Point defects in crystals that contain nitrogen, calculated density of states near the Fermi level, distance to the site's neighbours and change in volume per atom

The table lists density of states near the Fermi level, distance to the site's neighbours and change in volume per atom for 6 point defects in crystals that contain nitrogen, calculated with SCAN in VASP.

\begin{tabular}{lrrrrr}
\hline
crystal & crystal structure & defect & DOS within 0.4 eV of the Fermi level (states/eV per atom) & mean distance to neighbours (Å) & change in volume (\%) \\
\hline
Nb2PN & P6\_3/mmc & 12.5\% Se & 0.508 & 2.726 & 1.04 \\
Zr3CN & R3c & 25\% S & 0.515 & 2.478 & 3.30 \\
Hf2TiC2N & I4mm & Mo-doped, cell of 30 atoms & 0.196 & 2.276 & -0.95 \\
Ti3CN2 & P-3m1 & O-doped, cell of 24 atoms & 0.372 & 2.210 & 0.39 \\
ZrTi3Nb2N6 & P4/mmm & 16.7\% C & 0.385 & 2.158 & 0.72 \\
HfTi2CN2 & P3m1 & 25\% V & 0.375 & 2.128 & -1.81 \\
\hline
\end{tabular}

A larger change in volume per atom tends to go with a higher density of states near the Fermi level, with some exceptions. Mo-doped Hf2TiC2N is an exception: its change in volume per atom is larger than that of HfTi2CN2 with 25% V (-0.95 % against -1.81 %), yet its density of states near the Fermi level is lower (0.196 states/eV per atom against 0.375 states/eV per atom). The density of states near the Fermi level ranges from 0.196 states/eV per atom for Mo-doped Hf2TiC2N to 0.515 states/eV per atom for Zr3CN with 25% S.